### Minimum optical phonon frequency and density for crystals of space group Imm2 that contain selenium

We calculated the minimum optical phonon frequency and density for 9 crystals of space group Imm2 that contain selenium with PET-MAD-S 1.6 in UPET, and the results are listed below. The mean atomic mass is worked out from the formula, not from the calculations.

```
crystal     min. optical phonon at Γ (cm⁻¹)  mean atomic mass (u)  density (g/cm³)
V2SeS                                    83                 53.23              6.1
ZnCd4Se5                                 36                 90.99              5.5
Au2SnSe3                                 25                124.93              7.7
Be4SnSe4S                               -26                 50.27              4.3
Lu4Cu4Se7S                              -29                 96.18              6.4
GaSbTe2Se                               -31                105.13              6.4
CdHgPb3Se5                              -38                132.95              6.2
SnPb2TeSe2                              -86                136.44              7.4
GeBi2Te3Se                             -105                136.05              6.8
```

Crystals with a higher minimum optical phonon frequency mostly have a lower mean atomic mass. Here is one case that does not fit: the minimum optical phonon frequency is 36 cm⁻¹ for ZnCd4Se5 and -26 cm⁻¹ for Be4SnSe4S, while the mean atomic mass is 90.99 u for ZnCd4Se5 and 50.27 u for Be4SnSe4S, so ZnCd4Se5 has the higher mean atomic mass of the two.

The minimum optical phonon frequency runs from -105 cm⁻¹ for GeBi2Te3Se up to 83 cm⁻¹ for V2SeS. Averaged over the 3 crystals that contain tellurium, the minimum optical phonon frequency is -74 cm⁻¹. Over all the others, it is 8 cm⁻¹.

When reading the phonon frequencies, keep one rule in mind. Negative values are really imaginary frequencies, and their presence shows that the structure is not stable in this form.